For 6 point defects in crystals that contain zinc, the table lists change in volume per atom and distance to the site's neighbours as calculated at the r2SCAN level in GPAW.

| crystal | crystal structure | defect | change in volume (%) | mean distance to neighbours (Å) |
|---|---|---|---|---|
| MgZnSe2 | P3m1 | 16.7% Sb | 3.1 | 2.761 |
| MgZn3S4 | Pmm2 | 25% P, +3% biaxial strain in the (001) plane | 2.1 | 2.468 |
| Zn3Pt3Sn2 | Pmm2 | 16.7% Al | 0.8 | 2.899 |
| ZnCu | CsCl type | 12.5% Li | -0.4 | 2.531 |
| Zn8Se3S5 | P3m1 | 12.5% Cu | -1.4 | 2.354 |
| HgZnTe2 | P6_3mc | 25% P | -9.7 | 2.448 |

- I find the largest value of change in volume per atom for MgZnSe2 with 16.7% Sb, 3.1 %, and the smallest for HgZnTe2 with 25% P, -9.7 %.
- On the whole, the distance to the site's neighbours rises with the change in volume per atom, though not for every pair.
- MgZnSe2 with 16.7% Sb and Zn3Pt3Sn2 with 16.7% Al go against this: MgZnSe2 with 16.7% Sb has the larger change in volume per atom of the two (3.1 % against 0.8 %), yet its distance to the site's neighbours is smaller (2.761 Å against 2.899 Å).